The table gives the distance to the site's neighbours and change in volume per atom of 11 point defects in crystals that contain carbon, all of which I computed at the PET-OMat-S level using UPET 0.3.1.

\begin{tabular}{lrrrr}
\hline
crystal & crystal structure & defect & mean distance to neighbours (Å) & change in volume (\%) \\
\hline
WSiC2 & R3m & 25\% Fe & 1.99 & -2.637 \\
Si3GeSnC3 & P3m1 & 8.33\% N & 2.02 & 0.082 \\
TiAlMo2C2 & P6\_3/mmc & 6.25\% V & 2.04 & -0.334 \\
Si7SnC8 & R3m & 12.5\% N & 2.07 & -1.063 \\
V3Al2WC2 & P3m1 & Mo-doped, cell of 32 atoms & 2.09 & 0.675 \\
Si2GeC & R3m & Ga-doped, cell of 32 atoms & 2.15 & 0.772 \\
Si2Ge5C & P3m1 & 20\% In & 2.21 & 4.716 \\
TiSiC2 & P6\_3mc & P-doped, cell of 32 atoms & 2.26 & 3.078 \\
TiTaNbC3 & P3m1 & 3.7\% P & 2.39 & 1.706 \\
ZrHf7C8 & P4/mmm & 12.5\% S & 2.42 & 4.869 \\
SiGePbC & P3m1 & 12.5\% As, −2.4\% biaxial strain in the (0001) plane & 2.45 & 0.745 \\
\hline
\end{tabular}

As a rule, though not without exceptions, the crystals with a larger distance to the site's neighbours are also those whose change in volume per atom is larger. Compare SiGePbC with 12.5% As and Si2Ge5C with 20% In. The distance to the site's neighbours of SiGePbC with 12.5% As is larger (2.45 Å against 2.21 Å), but its change in volume per atom is smaller (0.745 % against 4.716 %), contrary to the tendency. Likewise, the distance to the site's neighbours of Si7SnC8 with 12.5% N (2.07 Å) is larger than that of Si3GeSnC3 with 8.33% N (2.02 Å), while the change in volume per atom of Si7SnC8 with 12.5% N (-1.063 %) is smaller than that of Si3GeSnC3 with 8.33% N (0.082 %). ZrHf7C8 with 12.5% S shows the largest change in volume per atom in the table, 4.869 %, while WSiC2 with 25% Fe shows the smallest, -2.637 %.